## Calculated elastic constant C33, elastic constant C11, Debye temperature and longitudinal speed of sound for crystals that contain tungsten

For 11 crystals that contain tungsten, the elastic constant C33, elastic constant C11, Debye temperature and longitudinal speed of sound were calculated with r2SCAN in the unnamed plane-wave code. The results are given below.

\begin{tabular}{lrrrrr}
\hline
crystal & structure & C33 (GPa) & C11 (GPa) & elastic Debye temperature (K) & longitudinal speed of sound (km/s) \\
\hline
WSn2 & P6\_422 & 271 & 246.7 & 313.34 & 4.560 \\
Co4W & I4/m & 276 & 367.5 & 434.41 & 5.637 \\
NbAl10W & P312 & 278 & 244.1 & 585.75 & 7.265 \\
TaAl10W & P312 & 284 & 253.2 & 552.90 & 6.831 \\
Al5RhW2 & P4/mmm & 288 & 256.1 & 424.16 & 5.827 \\
TiWC & I-4m2 & 301 & 485.4 & 453.76 & 5.936 \\
Ni4W & I4/m & 346 & 368.2 & 436.60 & 5.740 \\
WSi2 & P6\_422 & 449 & 465.8 & 565.84 & 6.783 \\
TaW7 & P-4m2 & 584 & 600.8 & 348.27 & 5.057 \\
ReW3 & P4\_2/mmc & 611 & 602.1 & 356.55 & 5.156 \\
TiWC2 & P4/mmm & 784 & 634.4 & 720.29 & 7.857 \\
\hline
\end{tabular}

The largest and smallest values of Debye temperature are found for TiWC2 (720.29 K) and WSn2 (313.34 K) respectively. Crystals with a higher Debye temperature tend to have a higher longitudinal speed of sound as well, though not without exception. Co4W is an exception to this: its Debye temperature is higher than that of Al5RhW2 (434.41 K against 424.16 K), yet its longitudinal speed of sound is lower (5.637 km/s against 5.827 km/s).